### Calculated Fermi velocity and volume per atom of crystals with the fluorite structure

Calculated values of the Fermi velocity and volume per atom are reported for 11 crystals with the fluorite structure. VASP 6.6.1 was used throughout, with r2SCAN+rVV10 as the method.

| crystal | mean Fermi velocity (×10⁵ m/s) | volume per atom (Å³) |
|---|---|---|
| ZrSe2 | 3.3 | 23.58 |
| PtW2 | 4.3 | 18.37 |
| AcH2 | 6.0 | 17.08 |
| NiW2 | 4.0 | 15.67 |
| CrSi2 | 7.4 | 15.24 |
| NiSi2 | 6.7 | 12.92 |
| CoSi2 | 7.9 | 12.45 |
| CuN2 | 6.9 | 8.88 |
| VO2 | 1.5 | 8.71 |
| NiO2 | 2.7 | 8.38 |
| CO2 | 4.2 | 7.34 |

- The smallest volume per atom is obtained for CO2, with 7.34 Å³, and the largest for ZrSe2, with 23.58 Å³.
- Within this set, the volume per atom and the Fermi velocity appear to be unrelated.
- For CuN2 and VO2, the volume per atom is practically identical, at 8.88 Å³ and 8.71 Å³, whereas the Fermi velocity differs markedly, at 6.9 ×10⁵ m/s and 1.5 ×10⁵ m/s.
- A mean volume per atom of 8.14 Å³ is obtained for the 3 crystals that contain oxygen, and one of 15.52 Å³ for the remaining crystals.